Calculated density, Debye temperature, mean nearest-neighbour distance and maximum zone-centre phonon frequency without LO shift for crystals of space group C2

We calculated the density, Debye temperature, mean nearest-neighbour distance and maximum zone-centre phonon frequency without LO shift of 14 crystals of space group C2 with GFN1-xTB, using tblite. The results are summarized in the table.

```
crystal,density (g/cm³),elastic Debye temperature (K),mean nearest-neighbour distance (Å),"max. phonon at Γ, no LO shift (cm⁻¹)"
In2AsP,5.1,213.7,2.59,336
In5As2P3,5.0,226.8,2.59,342
In7As2P5,4.9,231.5,2.59,348
TaSi5Ge6,4.6,266.9,2.45,330
SiGe4Sn,5.4,286.4,2.48,366
Al3Ga4As7,4.6,294.6,2.44,333
Ga3In2P5,4.2,335.5,2.45,354
Si5Ge6Sn,4.1,345.6,2.47,343
Al2AsP,3.1,391.6,2.39,406
Al5As2P3,2.9,411.6,2.39,406
HfTi5C2N2,6.7,474.5,2.05,524
ZrTi5C2N2,5.5,558.9,2.05,558
Si5SnC6,4.0,812.9,1.93,780
B5As2P3,4.0,817.4,1.99,755
```

Of all entries, In2AsP shows the lowest Debye temperature, 213.7 K, while B5As2P3 shows the highest, 817.4 K. In most cases, a crystal whose Debye temperature is higher has a smaller mean nearest-neighbour distance. For Si5Ge6Sn and Al3Ga4As7, the relation is reversed. The Debye temperature of Si5Ge6Sn is higher (345.6 K against 294.6 K), but its mean nearest-neighbour distance is larger (2.47 Å against 2.44 Å). On average, the Debye temperature is 615.4 K for the 3 crystals that contain carbon, and 347.4 K for the rest.